Change in volume per atom and distance to the site's neighbours of point defects in crystals that contain zirconium

The following table gives the change in volume per atom and distance to the site's neighbours of 12 point defects in crystals that contain zirconium, as calculated with EAM in LAMMPS.

| crystal | crystal structure | defect | change in volume (%) | mean distance to neighbours (Å) |
|---|---|---|---|---|
| ZrFe2 | cubic Laves | Cu-doped, cell of 24 atoms | 0.21 | 2.45 |
| ZrCu5 | F-43m | Ti-doped, cell of 24 atoms | 0.23 | 2.83 |
| Zr2Ni | I4/mcm | 12.5% Cu, +1.2% biaxial strain in the (001) plane | 0.14 | 2.72 |
| ZrTi2 | P-6m2 | Ta-doped, cell of 36 atoms | -0.88 | 2.96 |
| Zr3Ag | P4/mmm | Pd-doped, −1% biaxial strain in the (001) plane, cell of 32 atoms | -0.11 | 3.11 |
| ZrNi3 | P6_3/mmc | Pt-doped, cell of 24 atoms | 2.02 | 2.67 |
| ZrNi2 | cubic Laves | Ag-doped, cell of 24 atoms | 3.27 | 2.52 |
| ZrCu4Ag | F-43m | Ta-doped, cell of 24 atoms | -0.53 | 2.87 |
| ZrNi5 | F-43m | 5% Pd | 2.68 | 2.43 |
| ZrAl | WC type | W-doped, cell of 36 atoms | -1.12 | 3.05 |
| ZrMo2 | cubic Laves | Ti-doped, cell of 24 atoms | -0.48 | 3.16 |
| ZrCo2 | cubic Laves | 25% Mo | 9.41 | 2.52 |

Crystals with a larger distance to the site's neighbours generally had a smaller change in volume per atom. This did not hold for Pd-doped Zr3Ag and Ta-doped ZrTi2. The distance to the site's neighbours of Pd-doped Zr3Ag, 3.11 Å, exceeded that of Ta-doped ZrTi2, 2.96 Å, but the change in volume per atom of Pd-doped Zr3Ag was larger, at -0.11 % against -0.88 %.

Another exception involved Pt-doped ZrNi3 and Cu-doped ZrFe2. Although Pt-doped ZrNi3 had the larger distance to the site's neighbours, at 2.67 Å against 2.45 Å for Cu-doped ZrFe2, its change in volume per atom of 2.02 % was larger than the 0.21 % found for Cu-doped ZrFe2. Among the crystals in the table, 4 contain nickel. Their mean distance to the site's neighbours was 2.58 Å, while that of the others was 2.87 Å.